# Computed electronic permittivity and band gap for crystals that contain oxygen

Below are 12 crystals that contain oxygen. The electronic permittivity and band gap shown for them are PBEsol results from VASP.

```
crystal	electronic relative permittivity	band gap (eV)
Ca3AsPO8 (R3m)	3.41	4.368
LiGaO2 (P4_12_12)	3.24	3.274
BaTiSO2 (Pmm2)	6.67	1.379
BaPb3O4 (I4mm)	6.28	1.871
ZrHf2TiO8 (Cmmm)	5.52	2.582
HfTi3O8 (Immm)	7.04	1.978
ScAlO3 (R-3c)	4.62	3.957
ZrTiSi2O8 (P-4m2)	2.45	4.121
BaMgHfTiO6 (F-43m)	5.59	1.519
Ba2SrO3 (Cmcm)	4.49	2.563
ZrGeO4 (P4/nbm)	5.10	3.575
Lu2MgHfO6 (R3)	4.19	4.500
```

HfTi3O8 has the highest electronic permittivity here, 7.04. ZrTiSi2O8 has the lowest, 2.45. Put the band gap next to the electronic permittivity. Where the band gap is larger, the electronic permittivity is mostly lower. HfTi3O8 and BaMgHfTiO6 break the pattern. The band gap of HfTi3O8 is larger: 1.978 eV against 1.519 eV. But its electronic permittivity is higher: 7.04 against 5.59. Likewise for ScAlO3 compared with LiGaO2. The larger band gap belongs to ScAlO3, with 3.957 eV against 3.274 eV. Its electronic permittivity should then follow the tendency. Instead it is higher, with 4.62 against 3.24 for LiGaO2. Now split the table. 4 crystals contain barium. Their mean electronic permittivity is 5.76. The others average 4.45. PBEsol usually underestimates band gaps compared with measurements.